This table collects calculated effective hole mass and volume per atom for 8 crystals that contain aluminium, obtained with PBE+D3 as implemented in CP2K 2026.2.

```
crystal	hole mass (mₑ)	volume per atom (Å³)
AlInCu2Te4 (I-4)	0.137	28.9
Al3GaSb2As2 (Pm)	0.140	26.4
AlAs (zinc blende)	0.235	23.2
AlCl3 (C2/m)	1.589	22.6
GaAlP2 (P-4m2)	0.271	20.6
InAlN2 (R3m)	0.315	13.2
LuAlGaInO6 (Cm)	2.259	11.7
AlB3N4 (R3m)	0.916	7.0
```

- Across the table, volume per atom and effective hole mass tend to move in opposite directions: where the volume per atom is larger, the effective hole mass is mostly smaller.
- For AlCl3 and InAlN2, the tendency is reversed. Although AlCl3 has the larger volume per atom (22.6 Å³ against 13.2 Å³), its effective hole mass of 1.589 mₑ is larger than that of InAlN2, 0.315 mₑ.
- For volume per atom, the extremes are AlInCu2Te4 with 28.9 Å³ and AlB3N4 with 7.0 Å³.